**Elastic constant C12, longitudinal speed of sound and Debye temperature for a set of crystals of space group I-4m2**

Calculations with r2SCAN, performed in VASP, yield the elastic constant C12, longitudinal speed of sound and Debye temperature of the 8 crystals of space group I-4m2 listed below.

```
crystal     C12 (GPa)  longitudinal speed of sound (km/s)  elastic Debye temperature (K)
AlGa2N3          55.5                               8.312                            704
ZrHfSiGeO8       79.2                               7.683                            606
Al2BAsP2         33.7                               7.675                            561
Ga2BAsP2         34.1                               6.538                            491
Si2Sn            24.5                               5.917                            399
Mg3Se2S          29.2                               5.199                            292
In2BAsP2         37.5                               5.195                            338
Ga3SbAs2         23.2                               4.710                            312
```

Of all crystals listed, AlGa2N3 has the highest longitudinal speed of sound (8.312 km/s) and Ga3SbAs2 the lowest (4.710 km/s). A higher Debye temperature goes, as a rule, with a higher longitudinal speed of sound. An exception is In2BAsP2 compared with Mg3Se2S. Although In2BAsP2 has the higher Debye temperature, 338 K against 292 K, its longitudinal speed of sound of 5.195 km/s is lower than the 5.199 km/s of Mg3Se2S.